**A computational survey of surface energy and minimum direct gap in films that contain oxygen**

For 8 films that contain oxygen, the surface energy and minimum direct gap were determined by calculation. The method was r2SCAN and the code was the unnamed code.

| crystal | crystal structure | film | surface energy (J/m²) | minimum direct gap (eV) |
|---|---|---|---|---|
| ZnGeO3(10-11) | R-3 | 12.4 Å | 1.5 | 2.4 |
| CaSnO3(10-11) | R-3 | 9.1 Å | 1.4 | 2.8 |
| TiZnO3(10-11) | R-3 | 12.5 Å | 1.3 | 3.3 |
| MgTiO3(0001) | R-3 | 4.6 Å | 1.3 | 3.9 |
| Li2TaNbO6(11-20) | R-3 | 10.3 Å | 1.2 | 3.7 |
| GeO2(100) | rutile | 4.4 Å | 1.1 | 3.5 |
| Mg2ZnCdO4(010) | Amm2 | 16.0 Å | 1.0 | 1.5 |
| BaO(001) | rock salt | 5.5 Å | 0.3 | 2.5 |

Of the crystals considered, MgTiO3(0001) has the largest minimum direct gap, at 3.9 eV, whereas Mg2ZnCdO4(010) has the smallest, at 1.5 eV. For the crystals listed, knowledge of the surface energy gives little indication of the minimum direct gap. Among the 3 crystals that contain zinc, the mean minimum direct gap is 2.4 eV. The remaining crystals have a mean of 3.3 eV.